**Calculated density of states near the Fermi level, surface energy and mean nearest-neighbour distance of films that contain cadmium**

Calculated values of density of states near the Fermi level, surface energy and mean nearest-neighbour distance are reported here for 18 films that contain cadmium. All calculations used PBE as implemented in VASP.

\begin{tabular}{lrrrrr}
\hline
crystal & crystal structure & film & DOS within 0.2 eV of the Fermi level (states/eV per atom) & surface energy (J/m²) & mean nearest-neighbour distance (Å) \\
\hline
Cd2Ni3Sn2(110) & C2/m & 11.6 Å & 0.66 & 1.01 & 2.57 \\
SrAlCdSi2(11-20) & P3m1 & 4.3 Å & 1.05 & 0.71 & 2.65 \\
LiInCdNi(110) & F-43m & 9.0 Å & 0.44 & 0.82 & 2.71 \\
Ti2Cd(110) & I4/mmm & 10.1 Å & 1.48 & 1.63 & 2.81 \\
CdSe(001) & rock salt & 8.6 Å & 0.19 & 0.23 & 2.82 \\
Al2Cd(100) & I4/mmm & 7.6 Å & 0.39 & 0.67 & 2.84 \\
CdAuSb(110) & half-Heusler & 11.8 Å & 0.35 & 0.46 & 2.84 \\
MnCdTe2(10-10) & P-3m1 & 7.3 Å & 0.37 & 0.23 & 2.86 \\
CdTe(110) & rock salt & 8.6 Å & 0.19 & 0.25 & 2.87 \\
La2CdSi(010) & Amm2 & 4.5 Å & 1.27 & 0.84 & 2.88 \\
CdAg2(100) & Immm & 9.1 Å & 0.35 & 0.77 & 2.89 \\
Mg5Cd(010) & C2/m & 4.8 Å & 0.59 & 0.75 & 3.05 \\
InCd3(10-10) & R-3m & 4.8 Å & 0.42 & 0.39 & 3.07 \\
CdHg(11-20) & R-3m & 3.5 Å & 0.46 & 0.29 & 3.07 \\
Mg3Cd(0001) & P6\_3/mmc & 7.7 Å & 0.56 & 0.58 & 3.14 \\
MgCd3(111) & Cu3Au type & 5.1 Å & 0.35 & 0.40 & 3.14 \\
Sc3Cd(0001) & P6\_3/mmc & 15.6 Å & 1.71 & 1.17 & 3.14 \\
SmCd(110) & CsCl type & 5.5 Å & 4.30 & 0.64 & 3.28 \\
\hline
\end{tabular}

Crystals with a higher density of states near the Fermi level tend to have a higher surface energy as well. CdHg(11-20) and CdAg2(100) do not follow this tendency. CdHg(11-20) has the higher density of states near the Fermi level (0.46 states/eV per atom against 0.35 states/eV per atom), but its surface energy is lower (0.29 J/m² against 0.77 J/m²).